The table lists the ionisation energy, minimum direct gap and electron affinity of 15 films with (11-20) faces, calculated with PBE+D3(BJ) in GPAW. Structural relaxation was carried out beforehand with PBE.

| crystal | crystal structure | film | ionisation energy (eV) | minimum direct gap (eV) | electron affinity (eV) |
|---|---|---|---|---|---|
| AlInP2(11-20) | R3m | 6.1 Å | 5.450 | 0.67 | 4.8 |
| Al3As2P(11-20) | P3m1 | 8.0 Å | 5.479 | 1.42 | 4.3 |
| In4CdAs4S(11-20) | R3m | 8.7 Å | 5.053 | 0.88 | 4.2 |
| In2SbAs(11-20) | R3m | 9.1 Å | 4.735 | 0.67 | 4.1 |
| CdSnTe3(11-20) | R3m | 8.8 Å | 4.797 | 0.91 | 4.0 |
| CdTe(11-20) | wurtzite | 11.7 Å | 5.360 | 1.46 | 3.9 |
| GaBAs2(11-20) | R3m | 3.7 Å | 5.260 | 1.42 | 3.9 |
| Ge3Sn(11-20) | R3m | 8.5 Å, H-capped | 4.383 | 0.73 | 3.7 |
| CuCl(11-20) | wurtzite | 7.6 Å | 5.074 | 1.44 | 3.6 |
| ZnS(11-20) | wurtzite | 7.7 Å | 6.276 | 2.67 | 3.6 |
| ZnCdTe2(11-20) | P3m1 | 4.5 Å | 5.623 | 2.38 | 3.2 |
| Sr2AgAuBi2(11-20) | P-6m2 | 4.9 Å | 3.831 | 0.71 | 3.2 |
| MgCd2Te3(11-20) | P3m1 | 4.6 Å | 5.548 | 2.41 | 3.1 |
| Be3Se2O(11-20) | – | 11 Å, O at the surface | 5.175 | 3.17 | 2.0 |
| K2NaCl3(11-20) | P-3m1 | 8.6 Å | 5.980 | 4.36 | 1.6 |

For the 3 crystals that contain indium, the mean minimum direct gap is 0.74 eV. For the remaining crystals it is 1.92 eV. In general, the minimum direct gap is smaller where the electron affinity is larger. An exception is CdTe(11-20): its electron affinity is larger than that of Sr2AgAuBi2(11-20) (3.9 eV against 3.2 eV), yet its minimum direct gap is larger (1.46 eV against 0.71 eV).